Below are calculated band gaps for 11 crystals of space group P4mm. Method: PBEsol, program: PySCF 2.15.1. The mean atomic mass is simply taken from each formula and isn't part of the calculated results.

\begin{tabular}{lrr}
\hline
crystal & band gap (eV) & mean atomic mass (u) \\
\hline
BaSrTi2O6 & 1.77 & 41.7 \\
NaSbO2 & 1.04 & 44.2 \\
Ba2ZrTiO6 & 1.73 & 51.0 \\
CrCoBi2O6 & 0.00 & 62.5 \\
TiPbSO2 & 0.83 & 63.8 \\
TiPbSeO2 & 0.88 & 73.2 \\
TiPbTeO2 & 0.23 & 82.9 \\
Ge2Sn2Te2SeS & 0.00 & 93.6 \\
EuIn2Ge2 & 0.00 & 105.4 \\
LaYSb2Te2 & 0.00 & 121.1 \\
InAuSn2 & 0.00 & 137.3 \\
\hline
\end{tabular}

- The series TiPbSO2 0.83 eV, TiPbSeO2 0.88 eV, TiPbTeO2 0.23 eV swaps one element for the next one down the group, but the band gap follows no steady trend.
- Crystals with a larger band gap mostly have a lower mean atomic mass, though not in every case.
- This does not hold for TiPbTeO2 and CrCoBi2O6, though: the band gap of TiPbTeO2 is larger (0.23 eV compared with 0.00 eV), yet its mean atomic mass is higher than that of CrCoBi2O6 (82.9 u compared with 62.5 u).
- The 7 crystals that contain oxygen have a mean band gap of 0.93 eV, the others one of 0.00 eV.

Band gaps from PBEsol are usually smaller than measured ones. Not all of these crystals are necessarily makeable, and these calculations can't settle that. Some exist only on paper.